For 11 crystals of space group P3m1, the maximum atomic spin moment and degree of spin polarisation near the Fermi level were calculated with WC. The calculations were performed with FLEUR MaX-R8.1, and the results are collected in the table. Prior to these calculations, all structures had been relaxed with PBE.

| crystal | max. spin moment of an atom (μB) | degree of spin polarisation (%) |
|---|---|---|
| FeNiPt | 2.832 | 57.8 |
| FeCoPd | 2.807 | 72.4 |
| CoPdPt | 2.034 | 65.2 |
| InCoAu2Bi | 1.738 | 57.3 |
| InCoAu2Sn | 1.632 | 59.3 |
| InCoAu2Sb | 1.620 | 64.5 |
| Co7SiGe | 1.569 | 60.1 |
| AlCoNi | 1.214 | 37.0 |
| AlCoAg | 1.122 | 46.0 |
| AlCoCu | 1.107 | 49.9 |
| TiW3CN3 | 0.224 | 9.1 |

Of the crystals listed, FeCoPd has the highest degree of spin polarisation near the Fermi level (72.4 %) and TiW3CN3 the lowest degree of spin polarisation near the Fermi level (9.1 %). Where the maximum atomic spin moment is larger, the degree of spin polarisation near the Fermi level is mostly higher too. This trend is not followed by FeNiPt and InCoAu2Sb. For FeNiPt, the maximum atomic spin moment is 2.832 μB and the degree of spin polarisation near the Fermi level is 57.8 %, while for InCoAu2Sb they are 1.620 μB and 64.5 %. Thus the maximum atomic spin moment of FeNiPt is larger, but its degree of spin polarisation near the Fermi level is lower. A further exception is found for InCoAu2Bi and Co7SiGe: InCoAu2Bi has the larger maximum atomic spin moment of the two (1.738 μB against 1.569 μB), yet its degree of spin polarisation near the Fermi level (57.3 %) is lower than that of Co7SiGe (60.1 %).